Each row holds one of 6 crystals of space group P4/mmm, together with its volume per atom, effective electron mass, effective hole mass and density. The values come from rev-vdW-DF2 calculations run in VASP 6.6.1.

```
crystal    volume per atom (Å³)  electron mass (mₑ)  hole mass (mₑ)  density (g/cm³)
Sc2BiIO4                  19.24                 0.9            0.89            5.284
Sc2BiBrO4                 18.34                 0.9            1.29            5.013
K2CdI2F2                  30.51                 0.4            0.81            3.751
K2CdBr2F2                 27.40                 0.4            0.95            3.362
K2CdCl2F2                 25.65                 0.5            1.16            2.769
MgO                       16.07                 0.4            2.65            2.082
```

At the top end of the volume per atom range stands K2CdI2F2 with 30.51 Å³. The bottom end is MgO with 16.07 Å³. Sorting by effective hole mass brings out a trend: the volume per atom is mostly smaller where the effective hole mass is larger, even if not in every case. One exception is K2CdBr2F2: its effective hole mass is larger than that of Sc2BiIO4 (0.95 mₑ against 0.89 mₑ), yet its volume per atom is larger, at 27.40 Å³ against 19.24 Å³. Of the entries, 3 contain potassium. Their mean volume per atom is 27.85 Å³, while the remaining crystals average 17.88 Å³. Along K2CdCl2F2 25.65 Å³, K2CdBr2F2 27.40 Å³, K2CdI2F2 30.51 Å³, where one element moves down its group of the periodic table, the volume per atom goes up at every step.